Below you'll find 6 crystals of three elements with their Fermi velocity and density of states near the Fermi level. These are calculated values. The method was r2SCAN+D3(BJ), run in VASP 6.6.1. The crystal structures had been relaxed beforehand with PBE+D3(BJ), a different method from the one used here. Mean atomic mass needs no calculation here. The formula alone gives it.

```
crystal         mean Fermi velocity (×10⁵ m/s)  mean atomic mass (u)  DOS within 0.2 eV of the Fermi level (states/eV per atom)
SnPbBi2 (R3m)                              3.5                185.97                                                       0.26
In2BiSb (P4mm)                             7.0                140.09                                                       0.22
HgSiN2 (P-6m2)                             4.3                 64.17                                                       0.44
ZnSiN2 (P-6m2)                             5.2                 30.37                                                       0.26
CuSiN2 (P-6m2)                             6.1                 29.91                                                       0.24
MgSiN2 (P-6m2)                             2.0                 20.10                                                       0.51
```

Crystals with a higher density of states near the Fermi level mostly have a lower Fermi velocity. It is a tendency, not a strict rule. Against this, HgSiN2 has a higher density of states near the Fermi level than SnPbBi2 (0.44 states/eV per atom against 0.26 states/eV per atom). Its Fermi velocity, 4.3 ×10⁵ m/s, is higher than that of SnPbBi2, 3.5 ×10⁵ m/s. The highest density of states near the Fermi level belongs to MgSiN2, with 0.51 states/eV per atom. The lowest belongs to In2BiSb, with 0.22 states/eV per atom.